I ran 9 crystals that contain fluorine through SevenNet 0.13.0 at the SevenNet-l3i5 level. The table gives their formation energy, mean nearest-neighbour distance and density.

```json
[
  {"crystal": "Sr2OF2 (Cmmm)", "formation energy (eV/atom)": -3.21, "mean nearest-neighbour distance (Å)": 2.483, "density (g/cm³)": 4.309},
  {"crystal": "Cs2AuF4 (I4/mmm)", "formation energy (eV/atom)": -2.01, "mean nearest-neighbour distance (Å)": 2.460, "density (g/cm³)": 5.718},
  {"crystal": "BaCeO2F2 (R3m)", "formation energy (eV/atom)": -3.51, "mean nearest-neighbour distance (Å)": 2.365, "density (g/cm³)": 5.666},
  {"crystal": "Rb2TiAgF6 (Fm-3m)", "formation energy (eV/atom)": -2.75, "mean nearest-neighbour distance (Å)": 2.274, "density (g/cm³)": 4.107},
  {"crystal": "Cs3AlF6 (Fm-3m)", "formation energy (eV/atom)": -3.19, "mean nearest-neighbour distance (Å)": 2.254, "density (g/cm³)": 4.283},
  {"crystal": "NaLi2F3 (P2/m)", "formation energy (eV/atom)": -2.85, "mean nearest-neighbour distance (Å)": 2.124, "density (g/cm³)": 2.564},
  {"crystal": "GaCuF4 (R-3m)", "formation energy (eV/atom)": -1.89, "mean nearest-neighbour distance (Å)": 2.067, "density (g/cm³)": 5.135},
  {"crystal": "RbZn2BO3F2 (R32)", "formation energy (eV/atom)": -2.20, "mean nearest-neighbour distance (Å)": 1.798, "density (g/cm³)": 3.225},
  {"crystal": "KCaCO3F (P-6m2)", "formation energy (eV/atom)": -2.47, "mean nearest-neighbour distance (Å)": 1.788, "density (g/cm³)": 2.522}
]
```

Crystals with a larger mean nearest-neighbour distance mostly have a higher density as well. It's a tendency, not a rule. Rb2TiAgF6 and GaCuF4 go against this. Rb2TiAgF6 has the larger mean nearest-neighbour distance of the two (2.274 Å against 2.067 Å), but its density is lower: 4.107 g/cm³ against 5.135 g/cm³.

Likewise for Sr2OF2 and BaCeO2F2. For Sr2OF2 the mean nearest-neighbour distance is 2.483 Å, for BaCeO2F2 it is 2.365 Å. So Sr2OF2 has the larger mean nearest-neighbour distance. But the density of Sr2OF2 (4.309 g/cm³) is lower than that of BaCeO2F2 (5.666 g/cm³). A similar mean nearest-neighbour distance doesn't mean a similar density. Sr2OF2 has 2.483 Å and Cs2AuF4 has 2.460 Å, yet their densities are 4.309 g/cm³ and 5.718 g/cm³. For mean nearest-neighbour distance, Sr2OF2 is at the top with 2.483 Å. KCaCO3F is at the bottom with 1.788 Å.